# Calculated density and mean nearest-neighbour distance for crystals of space group Pmma

We calculate the density and mean nearest-neighbour distance of 8 crystals of space group Pmma with PBE in GPAW and collect the values in the table below. We obtain the mean atomic mass from the formula, not from the calculations.

| crystal | density (g/cm³) | mean nearest-neighbour distance (Å) | mean atomic mass (u) |
|---|---|---|---|
| CuRh | 10.32 | 2.610 | 83.2 |
| HfTiGe2 | 8.73 | 2.705 | 92.9 |
| Si3C | 2.52 | 2.121 | 24.1 |
| HfTiW2O8 | 8.55 | 2.000 | 60.2 |
| SiGeSn | 4.62 | 2.503 | 73.1 |
| Si3Sn | 3.55 | 2.443 | 50.7 |
| PtW | 20.27 | 2.761 | 189.5 |
| Si5Ge | 2.81 | 2.377 | 35.5 |

The table shows a tendency for the mean atomic mass to increase with the density. CuRh and HfTiGe2 go against this tendency: CuRh has the higher density (10.32 g/cm³ against 8.73 g/cm³), yet its mean atomic mass is lower (83.2 u against 92.9 u). The volume per atom explains the result. For HfTiGe2 it is 17.670 Å³, for CuRh only 13.388 Å³. This difference more than makes up for the heavier atoms of HfTiGe2, so HfTiGe2 has the lower density. Of the crystals, 4 contain silicon. Their mean density is 3.38 g/cm³, compared with 11.97 g/cm³ for the rest. Of all entries, PtW reaches the highest density (20.27 g/cm³), while Si3C stays at the lowest (2.52 g/cm³).